Here we have 13 crystals that contain copper, and the table gives their minimum direct gaps as we calculate them with G0W0@PBE in VASP 6.6.1. The structures we start from come out of an earlier relaxation with PBE, not with the method used here. The mean atomic mass in the table doesn't come from the calculations. We get it straight from the formula.

| crystal | minimum direct gap (eV) | mean atomic mass (u) |
|---|---|---|
| BaCu2Se2 (I4/mmm) | 0.9 | 84.47 |
| CuAgCl2 (P3m1) | 1.1 | 60.58 |
| Cu2O (Pn-3m) | 1.3 | 47.70 |
| InCuO2 (R-3m) | 1.6 | 52.59 |
| InCuO2 (P6_3/mmc) | 1.7 | 52.59 |
| CuRhO2 (R-3m) | 1.8 | 49.61 |
| CuAgCl2 (P4/mmm) | 2.0 | 60.58 |
| AlInCu2O4 (P2/m) | 2.2 | 41.61 |
| NaCuCl2 (P4/mmm) | 2.5 | 39.36 |
| ScAlCu2O4 (P2/m) | 3.1 | 32.88 |
| CuScO2 (R-3m) | 3.5 | 35.12 |
| CuScO2 (P6_3/mmc) | 3.5 | 35.12 |
| Li5CuSO2 (P4/mmm) | 3.8 | 18.03 |

The minimum direct gap runs from 0.9 eV for BaCu2Se2 up to 3.8 eV for Li5CuSO2. If we compare any two crystals, the one with the larger minimum direct gap most often has the lower mean atomic mass.

One exception shows up with CuAgCl2 (P4/mmm) and Cu2O: CuAgCl2 (P4/mmm) has the larger minimum direct gap (2.0 eV against 1.3 eV), and still its mean atomic mass is higher, 60.58 u against 47.70 u. If we split the table, the 3 crystals that contain scandium average 3.4 eV in minimum direct gap, while the rest average 1.9 eV.